**Substitution energy, change in volume per atom and distance to the site's neighbours across gallium-doped crystals that contain nitrogen**

The table below lists the substitution energy, change in volume per atom and distance to the site's neighbours of 17 gallium-doped crystals that contain nitrogen, all calculated with PET-OMat-S in UPET.

```
crystal,crystal structure,defect,substitution energy (eV),change in volume (%),mean distance to neighbours (Å)
LiSi2N3,Cmc2_1,"Ga-doped, cell of 36 atoms",3.264,2.183,1.92
SiGe4SnN8,C2/m,"Ga-doped, cell of 28 atoms",0.255,0.885,1.98
Zn3N2,Ia-3,"Ga-doped, cell of 40 atoms",-0.242,0.342,2.02
B2PN,R3m,"Ga-doped, cell of 52 atoms",4.280,2.721,1.87
Al2PN,P3m1,"Ga-doped, −0.5% biaxial strain in the (0001) plane, cell of 36 atoms",1.220,0.157,2.13
Si3N4,P6_3/m,"Ga-doped, cell of 28 atoms",3.081,2.417,1.89
Si2SnN4,Pm,"Ga-doped, cell of 28 atoms",3.338,1.764,1.89
Y3InN4,I4/mmm,"Ga-doped, cell of 32 atoms",0.137,-0.107,2.46
Ge3N4,I-43d,"Ga-doped, cell of 28 atoms",0.262,0.891,1.93
YSc2AlN4,P2/m,"Ga-doped, cell of 32 atoms",1.769,1.020,2.29
Al5InN6,Cm,"Ga-doped, cell of 24 atoms",1.774,0.784,2.00
Si2GeN4,Cc,"Ga-doped, cell of 28 atoms",0.384,0.924,1.91
YScIn2N4,R-3m,"Ga-doped, cell of 32 atoms",4.331,-0.508,2.27
Zr3Ge3N8,C2,"Ga-doped, cell of 28 atoms",0.062,0.591,2.04
Si3Ge3N8,R3,"Ga-doped, cell of 28 atoms",2.390,2.292,1.95
Al6C3N2,R-3m,"Ga-doped, cell of 44 atoms",1.208,0.303,1.95
Zn3Si2GeN6,P31m,"Ga-doped, cell of 36 atoms",1.289,0.855,2.00
```

There is a rough inverse trend. A larger distance to the site's neighbours usually comes with a smaller change in volume per atom. Compare Ga-doped YSc2AlN4 and Ga-doped Al6C3N2: Ga-doped YSc2AlN4 has a distance to the site's neighbours of 2.29 Å and Ga-doped Al6C3N2 one of 1.95 Å, so Ga-doped YSc2AlN4 has the larger distance to the site's neighbours. Its change in volume per atom is larger, though: 1.020 % for Ga-doped YSc2AlN4, 0.303 % for Ga-doped Al6C3N2. The largest distance to the site's neighbours belongs to Ga-doped Y3InN4 (2.46 Å), the smallest to Ga-doped B2PN (1.87 Å). Splitting the table: 3 crystals contain yttrium, and their mean distance to the site's neighbours is 2.34 Å, against 1.96 Å for the remaining ones. The defects are neutral, and their energies refer to atoms exchanged with the pure elements.